## Minimum optical phonon frequency and Young's modulus across crystals of space group Fm-3m

The table below gives minimum optical phonon frequency and Young's modulus for 8 crystals of space group Fm-3m, all calculated with MACE-MPA-0 using MACE.

| crystal | min. optical phonon at Γ (cm⁻¹) | Young's modulus (GPa) |
|---|---|---|
| KScTi2O6 | −320.18 | 251.33 |
| La2AlFeO6 | −189.54 | 243.41 |
| Sr2TiPbO6 | −167.05 | 177.41 |
| HfTiPb2O6 | −122.37 | 117.05 |
| Sr2MgOsO6 | −102.45 | 174.96 |
| Ba2ZrTiO6 | 59.30 | 223.65 |
| Ba2NbFeO6 | 114.67 | 176.41 |
| Ca2OsH6 | 141.01 | 100.65 |

I see a general tendency for a higher minimum optical phonon frequency to go with a lower Young's modulus. One exception is Ba2ZrTiO6: its minimum optical phonon frequency is higher than that of HfTiPb2O6 (59.30 cm⁻¹ against −122.37 cm⁻¹), yet its Young's modulus is higher (223.65 GPa against 117.05 GPa). Of all entries, Ca2OsH6 has the highest minimum optical phonon frequency, at 141.01 cm⁻¹, and KScTi2O6 has the lowest, at −320.18 cm⁻¹. I list imaginary phonon frequencies as negative numbers in the table. Any negative entry therefore means the structure is not stable as given.